Results for crystals of space group Amm2 that contain oxygen: band gaps

This table holds calculated band gaps for 11 crystals of space group Amm2 that contain oxygen. The calculations were done in GPAW 26.7.0 at the PBEsol level. Structural relaxation was done beforehand, with PBE. The mean atomic mass in the table is not a result of the calculations. It follows directly from the formula. Measured band gaps are usually larger than those calculated with PBEsol.

\begin{tabular}{lrr}
\hline
crystal & mean atomic mass (u) & band gap (eV) \\
\hline
KLaHf2O6 & 63.10 & 3.5 \\
KHf2BiO6 & 70.11 & 3.4 \\
KZr2BiO6 & 52.65 & 3.3 \\
Zr2HfTiO8 & 44.73 & 2.7 \\
ZrHfPb2O6 & 78.01 & 2.6 \\
KTi2BiO6 & 43.98 & 2.5 \\
HfGeO3 & 59.82 & 2.4 \\
Ba3ZrTi2O9 & 49.53 & 2.3 \\
SrTi2SnO6 & 39.81 & 1.8 \\
BaSrTa2O6 & 68.28 & 0.0 \\
ScPb2BiO6 & 76.43 & 0.0 \\
\hline
\end{tabular}

Along KTi2BiO6 2.5 eV, KZr2BiO6 3.3 eV, KHf2BiO6 3.4 eV, where only one element moves down its group, the band gap rises step by step. The mean atomic mass does not follow the band gap in any clear way here. If we separate the 4 crystals that contain potassium from the rest, their mean band gap is 3.2 eV, against 1.7 eV for the rest.